The following table holds the volume per atom and elastic constant C11 of 15 crystals of space group P-4m2. Each value was obtained from a MACE-MPA-0 calculation in MACE.

```
crystal	volume per atom (Å³)	C11 (GPa)
Nb2Co3Pt3	14.21	365.7
HfNbO4	11.06	354.8
Fe3Co2Pt7	14.26	334.9
NbAlO4	10.22	332.0
Fe4Ni7Pt5	12.87	297.0
HfGeO4	10.78	271.6
Co3Pd3PtW	13.74	270.6
MgZnO2	12.26	206.8
Al2PN	14.76	180.9
ZnCdO2	14.52	163.1
GaAlP2	20.82	155.3
Ga2PN	16.10	132.7
In2PN	20.46	123.6
MgZnS2	21.66	107.1
Si3Pb	25.11	86.6
```

Crystals with a higher elastic constant C11 tend to have a smaller volume per atom. Compare Nb2Co3Pt3 with HfGeO4. The elastic constant C11 is 365.7 GPa for Nb2Co3Pt3 and 271.6 GPa for HfGeO4. The volume per atom, however, is 14.21 Å³ for Nb2Co3Pt3 and 10.78 Å³ for HfGeO4, so it is larger for Nb2Co3Pt3. A mean elastic constant C11 of 350.8 GPa holds for the 3 crystals that contain niobium. The rest have a mean of 194.2 GPa.